We calculated the minimum direct gap, effective electron mass and volume per atom of 7 crystals with the cubic perovskite structure that contain oxygen with vdW-DF-C09, using SIESTA 5.4.2, and collect the values below.

```
crystal  minimum direct gap (eV)  electron mass (mₑ)  volume per atom (Å³)
RbNbO3                      1.89                0.37                  13.1
SnPbO3                      1.66                0.20                  13.9
HfPbO3                      2.40                0.27                  14.1
BaTiO3                      1.91                0.56                  12.6
KNbO3                       2.11                0.37                  12.7
PbZrO3                      2.37                0.27                  14.3
SrTiO3                      2.22                0.54                  11.9
```

No crystal in the table exceeds the volume per atom of PbZrO3, and none falls below that of SrTiO3. Crystals with a larger effective electron mass mostly have a smaller volume per atom. An exception appears between PbZrO3 (effective electron mass 0.27 mₑ, volume per atom 14.3 Å³) and SnPbO3 (effective electron mass 0.20 mₑ, volume per atom 13.9 Å³). The effective electron mass is larger for PbZrO3, but its volume per atom is larger. Averaged over the 3 crystals that contain lead, the volume per atom is 14.1 Å³. The remaining crystals average 12.6 Å³.